For 8 crystals that contain selenium, the densities of states near the Fermi level were calculated in GPAW with PBE, and the table collects the results. The geometries used here came from an earlier relaxation with rev-vdW-DF2. The mean atomic mass was derived from the formula rather than computed.

\begin{tabular}{lrr}
\hline
crystal & DOS within 0.2 eV of the Fermi level (states/eV per atom) & mean atomic mass (u) \\
\hline
Pb3SeC (P3m1) & 0.39 & 142.52 \\
WPbSe2S2 (P3m1) & 0.59 & 102.18 \\
GaGe2BiSe5 (P3m1) & 0.28 & 90.98 \\
Ga4Te3Se3 (C2/m) & 0.31 & 89.86 \\
HfWSeS3 (P3m1) & 0.26 & 89.58 \\
ScGe2BiSe5 (P3m1) & 0.21 & 88.23 \\
GeSe2 (CdI2 type) & 0.29 & 76.86 \\
Ti2SeS3 (P3m1) & 0.20 & 45.15 \\
\hline
\end{tabular}

At the top of the range in density of states near the Fermi level stood WPbSe2S2 with 0.59 states/eV per atom, and at the bottom Ti2SeS3 with 0.20 states/eV per atom. A higher density of states near the Fermi level tended to go with a higher mean atomic mass. A counterexample was GeSe2 compared with HfWSeS3. Its density of states near the Fermi level of 0.29 states/eV per atom exceeded the 0.26 states/eV per atom of HfWSeS3, but its mean atomic mass of 76.86 u was lower than the 89.58 u of HfWSeS3.

Whether all of these crystals can be made was not settled by the calculations, and some are known only on paper.